Summary of effective electron mass and minimum direct gap for crystals that contain indium

The following table gives effective electron mass and minimum direct gap for 15 crystals that contain indium. These are calculated values, obtained with GPAW 26.7.0 at the GLLB-SC level. Before these calculations, all structures had been relaxed using PBEsol. Mean atomic mass is included for reference. It is set by the formula and is not a calculated quantity. Whether each of these crystals can actually be prepared is not shown by such calculations, and some of them are purely hypothetical.

\begin{tabular}{lrrr}
\hline
crystal & electron mass (mₑ) & mean atomic mass (u) & minimum direct gap (eV) \\
\hline
InF3 (R-3c) & 0.578 & 42.95 & 7.9 \\
Al7InN8 (Cmmm) & 0.367 & 25.98 & 6.3 \\
GaInO3 (R-3) & 0.246 & 46.51 & 3.8 \\
Al2Ga5InN8 (I-4m2) & 0.207 & 39.34 & 3.0 \\
YSc2In2N5 (Immm) & 0.734 & 47.85 & 2.9 \\
ZnIn2S4 (spinel) & 0.158 & 60.47 & 2.8 \\
ScInN2 (P3m1) & 0.235 & 46.95 & 2.7 \\
Al2GaInSe6 (Pm) & 0.308 & 71.23 & 2.0 \\
LiInPI (R3m) & 0.417 & 69.91 & 1.9 \\
Ga2InP3 (P3m1) & 0.121 & 57.86 & 1.9 \\
GaInP2 (P-4m2) & 0.117 & 61.62 & 1.9 \\
Sc2GaInSe6 (R3) & 0.487 & 74.83 & 1.3 \\
GaIn4AsP4 (Cm) & 0.074 & 72.78 & 1.2 \\
YScGaInN4 (P2/m) & 0.120 & 46.80 & 0.9 \\
In2AsP (P3m1) & 0.043 & 83.88 & 0.7 \\
\hline
\end{tabular}

At the top of the range for minimum direct gap is InF3, with 7.9 eV. At the bottom is In2AsP, with 0.7 eV. Broadly, mean atomic mass and minimum direct gap move in opposite directions: where the mean atomic mass is higher, the minimum direct gap is usually smaller. Compare Al2GaInSe6 with YScGaInN4: mean atomic mass 71.23 u against 46.80 u, minimum direct gap 2.0 eV against 0.9 eV. Here the higher mean atomic mass comes with a larger minimum direct gap, contrary to the tendency. Averaged over the 5 crystals that contain phosphorus, the minimum direct gap is 1.5 eV. For the others the mean is 3.4 eV.